Computed surface energy, mean nearest-neighbour distance and work function of films with (001) faces

Below are 12 films with (001) faces. Their surface energy, mean nearest-neighbour distance and work function come from calculations with PBE, run in VASP.

```
crystal,crystal structure,film,surface energy (J/m²),mean nearest-neighbour distance (Å),work function (eV)
CaAg(001),Cmcm,4.7 Å,0.6,2.98,3.19
LaP(001),rock salt,18.1 Å,0.6,2.98,3.73
EuS(001),rock salt,8.8 Å,0.5,2.88,2.41
SrSi(001),Cmcm,6.1 Å,0.7,2.82,3.00
YS(001),rock salt,8.3 Å,0.5,2.68,2.40
HfP(001),rock salt,13.1 Å,0.8,2.56,3.72
W2MoSi6(001),C222,19.9 Å,2.0,2.53,4.24
Cu(001),fcc,3.6 Å,1.4,2.50,4.65
TiRuSi(001),Pnma,14.5 Å,2.4,2.46,3.60
Ni4W(001),I4/m,5.3 Å,2.7,2.46,4.77
Fe(001),bcc,21.2 Å,2.5,2.45,3.90
NiGe(001),Pnma,5.8 Å,1.3,2.35,4.36
```

The surface energy and the mean nearest-neighbour distance tend to move in opposite directions. A crystal with a higher surface energy usually has a smaller mean nearest-neighbour distance. Not every pair fits. Compare TiRuSi(001) (surface energy 2.4 J/m², mean nearest-neighbour distance 2.46 Å) with NiGe(001) (surface energy 1.3 J/m², mean nearest-neighbour distance 2.35 Å). The surface energy is higher for TiRuSi(001), and yet the mean nearest-neighbour distance is larger.